## Calculated minimum direct gaps of crystals that contain copper

The minimum direct gaps of 6 crystals that contain copper were computed at the PBE0 level with VASP. The table below gives the results. The calculations used structures relaxed beforehand with HSE06. The mean atomic masses were derived from the formulas alone.

| crystal | structure | mean atomic mass (u) | minimum direct gap (eV) |
|---|---|---|---|
| GaCuO2 | R-3m | 41.3 | 4.54 |
| GaCuS2 | I-42d | 49.3 | 2.86 |
| TiCu2HgS4 | I-42m | 63.0 | 2.18 |
| GaCuSe2 | I-42d | 72.8 | 1.97 |
| GaCuTe2 | I-42d | 97.1 | 1.91 |
| In2Cu2TeS3 | C2 | 72.6 | 1.80 |

In general, the minimum direct gap was smaller where the mean atomic mass was higher. An exception appeared between GaCuSe2 and In2Cu2TeS3. The mean atomic mass was 72.8 u for GaCuSe2 and 72.6 u for In2Cu2TeS3, but the minimum direct gap was 1.97 eV and 1.80 eV, so the minimum direct gap of GaCuSe2 was larger. The series GaCuS2 2.86 eV, GaCuSe2 1.97 eV, GaCuTe2 1.91 eV differed in one element only, taken down a group, and the minimum direct gap dropped at each step.